The electron affinity, ionisation energy and band gap shown here were calculated for 9 films with (110) faces with VASP 6.6.1 at the r2SCAN level. The crystal structures had been relaxed with PBE before these calculations.

| crystal | crystal structure | film | electron affinity (eV) | ionisation energy (eV) | band gap (eV) |
|---|---|---|---|---|---|
| CaV2O6(110) | C2/m | 6.9 Å | 4.654 | 7.77 | 3.1 |
| HgTe(110) | zinc blende | 11.8 Å | 4.563 | 5.12 | 0.6 |
| TlAs(110) | zinc blende | 6.7 Å | 4.455 | 4.87 | 0.4 |
| AgInTe2(110) | I-42d | 9.3 Å | 4.117 | 5.39 | 1.3 |
| InAs(110) | zinc blende | 8.8 Å | 4.095 | 5.16 | 1.1 |
| GaAs(110) | – | 10 Å, As at the surface | 4.074 | 5.20 | 1.1 |
| Ge(110) | diamond | 10.2 Å, H-capped | 3.687 | 4.56 | 0.9 |
| Ba2YTaO6(110) | Fm-3m | 6.0 Å | 2.508 | 5.16 | 2.7 |
| K2IBr(110) | P4/mmm | 14.8 Å | 1.499 | 5.51 | 4.0 |

Crystals with larger band gaps mostly have higher ionisation energies as well. Ba2YTaO6(110) and GaAs(110) go against this. Ba2YTaO6(110) has the larger band gap (2.7 eV against 1.1 eV), yet its ionisation energy, 5.16 eV, is lower than that of GaAs(110), 5.20 eV. CaV2O6(110) and Ge(110) mark the two ends of the range in ionisation energy, with 7.77 eV and 4.56 eV.